# Computed transverse speed of sound, longitudinal speed of sound and bulk modulus for crystals that contain zirconium

What follows is a table of 18 crystals that contain zirconium with their transverse speed of sound, longitudinal speed of sound and bulk modulus, each value calculated with MACE-MPA-0 in MACE.

| crystal | structure | transverse speed of sound (km/s) | longitudinal speed of sound (km/s) | bulk modulus (GPa) |
|---|---|---|---|---|
| Zr2TiSi3O12 | P2 | 2.637 | 5.34 | 55.2 |
| BaZrAl4Si2Ge2 | P2/m | 2.713 | 5.12 | 68.4 |
| ZrPb2 | Cmcm | 1.655 | 3.19 | 72.0 |
| ZrTi3Pd4Sn4 | P-43m | 2.244 | 4.55 | 108.1 |
| Zr3C | R-3c | 2.602 | 5.34 | 122.3 |
| Ba2ZrSnO6 | Fm-3m | 3.606 | 6.26 | 140.7 |
| ZrTaSi2 | Pmmm | 2.597 | 5.15 | 142.2 |
| ZrTaPb2O6 | P4/mmm | 2.499 | 5.01 | 152.6 |
| Sr2ZrRuO6 | P4/mmm | 3.643 | 6.76 | 156.1 |
| Ba2ZrRuO6 | P4/mmm | 3.471 | 6.37 | 158.3 |
| ZrHfCo4SiGe3 | Amm2 | 2.909 | 5.56 | 170.4 |
| Zr3HfCr2N6 | P-62m | 3.364 | 6.14 | 182.1 |
| Zr2TiTa5Si4 | Cmm2 | 3.096 | 5.55 | 185.0 |
| ZrHf3O8 | P-1 | 3.179 | 6.05 | 202.6 |
| ZrSi2SnO8 | Pm | 4.622 | 8.33 | 214.8 |
| ZrHfMoN3 | Imm2 | 3.016 | 6.13 | 238.8 |
| ZrNbO4 | R-3m | 3.652 | 7.70 | 259.6 |
| Zr3C2N | P-3m1 | 5.213 | 8.69 | 264.3 |

The bulk modulus ranges from 55.2 GPa for Zr2TiSi3O12 up to 264.3 GPa for Zr3C2N. The bulk modulus and the longitudinal speed of sound broadly go together here, so that a higher bulk modulus usually comes with a higher longitudinal speed of sound. Zr2TiTa5Si4 and Ba2ZrSnO6 go against the trend. With a bulk modulus of 185.0 GPa, Zr2TiTa5Si4 lies above Ba2ZrSnO6 at 140.7 GPa, while its longitudinal speed of sound is lower, at 5.55 km/s against 6.26 km/s. A further case is ZrHf3O8 set against Sr2ZrRuO6. Even though the bulk modulus of ZrHf3O8 (202.6 GPa) is higher than that of Sr2ZrRuO6 (156.1 GPa), its longitudinal speed of sound is lower, at 6.05 km/s compared with 6.76 km/s for Sr2ZrRuO6. Averaged over the 3 crystals that contain nitrogen, the bulk modulus is 228.4 GPa, compared with 147.2 GPa for the rest.